**Results for sheets that contain antimony: band gap and layer spacing**

This table holds calculated band gap and layer spacing for 7 sheets that contain antimony. The calculations were done in CP2K 2026.2 at the optB88-vdW level.

| crystal | form | band gap (eV) | layer spacing (Å) |
|---|---|---|---|
| GeSb2Te2S2 | 2 layers | 0.00 | 13.400 |
| Sb2Se3 | parallel, Se over a deeper Se | 0.34 | 9.668 |
| BiSbTe2Se | 3 layers | 0.39 | 10.301 |
| BiSbBr6 | 2 layers | 2.48 | 6.351 |
| BiSbTeSe2 | 2 layers | 0.59 | 9.911 |
| GeBiSbTe4 | 2 layers | 0.00 | 14.401 |
| Sb2S3 | 2 layers | 0.53 | 9.181 |

- No crystal in the table exceeds the layer spacing of GeBiSbTe4, which is 14.401 Å, and none falls below that of BiSbBr6, which is 6.351 Å.
- On the whole, a larger band gap goes together with a smaller layer spacing in this table.
- Compare BiSbTe2Se with Sb2Se3. The band gap of BiSbTe2Se is larger (0.39 eV against 0.34 eV), while its layer spacing is larger (10.301 Å against 9.668 Å), contrary to the tendency.
- Averaged over the 4 crystals that contain tellurium, the layer spacing is 12.003 Å. The remaining crystals give a mean of 8.400 Å.